Listed below are the defect formation energy and outward shift of the neighbours of 13 tellurium vacancies. None of the values is taken from experiment: each was calculated with PET-OMAD-S, with UPET used for the runs.

<table>
<tr><th>crystal</th><th>crystal structure</th><th>defect</th><th>defect formation energy (eV)</th><th>mean outward shift of neighbours (Å)</th></tr>
<tr><td>ZrSnTe4</td><td>–</td><td>Te vacancy (next to 2 Sn and 1 Zr), sheet, cell of 35 atoms</td><td>0.52</td><td>0.33</td></tr>
<tr><td>GeSb2Te4</td><td>R-3m</td><td>Te vacancy (next to 3 Ge and 3 Te), cell of 27 atoms</td><td>0.77</td><td>0.01</td></tr>
<tr><td>AgAuTe4</td><td>P2/c</td><td>Te vacancy (4-fold site), cell of 23 atoms</td><td>0.96</td><td>0.08</td></tr>
<tr><td>Bi4P2Te5Se</td><td>P3m1</td><td>Te vacancy (site 2 of 5), cell of 35 atoms</td><td>1.02</td><td>-0.28</td></tr>
<tr><td>Bi2Sb2Te5S</td><td>P1</td><td>Te vacancy (site 1 of 5), cell of 29 atoms</td><td>1.17</td><td>-0.01</td></tr>
<tr><td>NbTe2</td><td>C2/m</td><td>Te vacancy (site 2 of 3), cell of 26 atoms</td><td>1.19</td><td>0.17</td></tr>
<tr><td>Ge2BiSbTe5</td><td>Cm</td><td>Te vacancy (site 4 of 5), cell of 35 atoms</td><td>1.42</td><td>-0.05</td></tr>
<tr><td>GeBiSbTe4</td><td>–</td><td>Te vacancy (next to 3 Bi and 3 Ge), sheet, cell of 27 atoms</td><td>1.44</td><td>-0.12</td></tr>
<tr><td>Hg3Te2Se</td><td>P3m1</td><td>Te vacancy (site 1 of 2), cell of 23 atoms</td><td>1.60</td><td>-0.50</td></tr>
<tr><td>Ge3TeSeS</td><td>P3m1</td><td>Te vacancy, cell of 23 atoms</td><td>1.72</td><td>-0.17</td></tr>
<tr><td>HfTeSe</td><td>–</td><td>Te vacancy, sheet, cell of 47 atoms</td><td>2.03</td><td>0.36</td></tr>
<tr><td>ReMoTe2S2</td><td>Imm2</td><td>Te vacancy (next to 1 Mo and 2 Re), cell of 23 atoms</td><td>2.47</td><td>0.06</td></tr>
<tr><td>ZnTe</td><td>P6_3mc</td><td>Te vacancy (site 1 of 3), cell of 35 atoms</td><td>3.00</td><td>-0.11</td></tr>
</table>

For the crystals listed here, the outward shift of the neighbours cannot be predicted from the defect formation energy in any clear way. At one end of the range lies the Te vacancy in ZnTe, whose defect formation energy of 3.00 eV is the highest in the table. At the other end lies the Te vacancy in ZrSnTe4, with 0.52 eV. Each defect is neutral, and its energy is calculated for atoms exchanged with the pure elements.